Listed below are density and band gap for 6 crystals of space group P-42_1m. None of the values is measured, since all come from PBE calculations in VASP 6.6.1.

```
crystal,density (g/cm³),band gap (eV)
VRuO4,5.85,0.00
GaAgTe2,6.66,0.00
HfSnS4,5.02,0.00
Y2Si3As4O3,4.18,0.90
Y2Si3P4O3,3.26,1.27
Y2Si3N4O3,4.22,2.83
```

The data show a tendency for the band gap and the density to move in opposite directions. A crystal with a larger band gap mostly has a lower density. One exception concerns Y2Si3N4O3 and Y2Si3As4O3. Of the two, Y2Si3N4O3 has the larger band gap, at 2.83 eV compared with 0.90 eV. Its density of 4.22 g/cm³ is nevertheless higher than the 4.18 g/cm³ found for Y2Si3As4O3. In the series Y2Si3N4O3 2.83 eV, Y2Si3P4O3 1.27 eV, Y2Si3As4O3 0.90 eV, one element moves down a group while the rest stays fixed. The band gap falls at every step.